# Data set of point defects in crystals that contain caesium with maximum shift of a host atom, outward shift of the neighbours and defect formation energy

In this table, 10 point defects in crystals that contain caesium appear with their maximum shift of a host atom, outward shift of the neighbours and defect formation energy. None of the numbers were measured. All were calculated with r2SCAN in VASP 6.6.1.

| crystal | crystal structure | defect | max. shift of a host atom (Å) | mean outward shift of neighbours (Å) | defect formation energy (eV) |
|---|---|---|---|---|---|
| Cs2LiYCl6 | Fm-3m | Cs vacancy, cell of 29 atoms | 0.07 | 0.03 | 6.22 |
| CsCdCl3 | cubic perovskite | Cs vacancy, cell of 39 atoms | 0.08 | 0.08 | 6.11 |
| CsCu4S3 | P4/mmm | Cs vacancy, cell of 31 atoms | 0.03 | 0.00 | 2.53 |
| Cs2PtC2 | P-3m1 | Cs vacancy, cell of 29 atoms | 0.41 | 0.13 | 1.81 |
| CsCaH3 | cubic perovskite | H vacancy, cell of 39 atoms | 0.03 | 0.03 | 1.35 |
| Cs2SnI6 | Fm-3m | Sn-on-I antisite, cell of 36 atoms | 0.54 | 0.08 | 1.20 |
| CsKHCl | P4mm | H vacancy, cell of 31 atoms | 0.67 | 0.67 | 0.82 |
| CsRbH2 | P4/mmm | Rb-on-Cs antisite, cell of 32 atoms | 0.06 | -0.06 | 0.06 |
| CsRbKCrF6 | F-43m | Cs-on-Rb antisite, cell of 40 atoms | 0.04 | 0.04 | -0.15 |
| Cs2BrCl | P4/mmm | Cl-on-Br antisite, cell of 32 atoms | 0.04 | -0.04 | -0.25 |

Sorting by outward shift of the neighbours brings out a trend: the maximum shift of a host atom is mostly larger where the outward shift of the neighbours is larger, even if not in every case. For the H vacancy in CsCaH3 and the Rb-on-Cs antisite in CsRbH2 the tendency is reversed: outward shift of the neighbours 0.03 Å against -0.06 Å, maximum shift of a host atom 0.03 Å against 0.06 Å, so the H vacancy in CsCaH3 has the larger outward shift of the neighbours but the smaller maximum shift of a host atom. At the top end of the outward shift of the neighbours range stands the H vacancy in CsKHCl with 0.67 Å. The bottom end is the Rb-on-Cs antisite in CsRbH2 with -0.06 Å.